I computed minimum optical phonon frequency and lattice parameter b for 7 crystals of space group Pmmm that contain bromine with PET-MAD-S 1.6, using UPET. The results are in the table.

| crystal | min. optical phonon at Γ (cm⁻¹) | b (Å) |
|---|---|---|
| CsSnI2Br | 20 | 5.726 |
| CsCdI2Br | 17 | 5.497 |
| KAgPdBr4 | 14 | 7.093 |
| RbPbIBrCl | -48 | 5.926 |
| KPbIBrCl | -66 | 5.902 |
| KLiPdBr4 | -154 | 7.069 |
| Sn2BrNF4 | -305 | 4.990 |

Of all entries, KAgPdBr4 has the largest lattice parameter b (7.093 Å) and Sn2BrNF4 the smallest (4.990 Å). The lattice parameter b does not track the minimum optical phonon frequency here, as far as I can see. I split the table: 3 crystals contain potassium, with a mean lattice parameter b of 6.688 Å. The rest have a mean of 5.535 Å. Reading the table: a minus sign marks an imaginary frequency. I treat that as a sign that this form of the structure is unstable.